**Computed maximum shift of a host atom, defect formation energy and outward shift of the neighbours of point defects in crystals that contain beryllium**

Below are the maximum shift of a host atom, defect formation energy and outward shift of the neighbours of 12 point defects in crystals that contain beryllium. All values come from PET-MAD-S 1.6 calculations run in UPET.

```
crystal,crystal structure,defect,max. shift of a host atom (Å),defect formation energy (eV),mean outward shift of neighbours (Å)
BeCd3Se2S2,Cmm2,"Cd-on-Be antisite, cell of 32 atoms",0.37,0.5,0.35
LiBe2,cubic Laves,"Li-on-Be antisite, cell of 48 atoms",0.12,0.6,0.09
BeAu,P2_13,"Be-on-Au antisite, cell of 32 atoms",0.17,0.7,0.00
Be4CdCu,F-43m,"Be vacancy, cell of 23 atoms",0.10,0.7,0.00
ZnBe3SeO3,Pm,"Zn vacancy, cell of 31 atoms",0.24,0.9,0.15
Be,hcp,"Be vacancy, cell of 35 atoms",0.02,1.0,-0.01
HfBe2,P6/mmm,"Be vacancy, cell of 35 atoms",0.20,1.3,0.08
Be2Cd2TeS3,P3m1,"S vacancy (next to 1 Be), cell of 31 atoms",0.91,1.9,0.91
YTaBe2Si2,P-3m1,"Ta vacancy, cell of 23 atoms",0.10,2.2,-0.05
Be2AlGaIr4,R-3m,"Be vacancy, cell of 31 atoms",0.05,2.4,0.00
Ca2Be4As3P,Cm,"P vacancy, cell of 49 atoms",0.37,4.0,0.02
BeSiN2,I-42d,"Be-on-Si antisite, cell of 32 atoms",0.04,4.7,0.02
```

As a rule of thumb for this table, the larger the maximum shift of a host atom, the larger the outward shift of the neighbours, although the trend is not strict. For the Be-on-Au antisite in BeAu against the Be-on-Si antisite in BeSiN2 it works the other way: the larger maximum shift of a host atom belongs to the Be-on-Au antisite in BeAu (0.17 Å against 0.04 Å), but the outward shift of the neighbours of the Be-on-Au antisite in BeAu is smaller (0.00 Å against 0.02 Å). On average, the outward shift of the neighbours is 0.42 Å for the 3 crystals that contain cadmium and 0.03 Å for all others.

These are neutral defects, and the energies refer to exchange of atoms with the pure elements.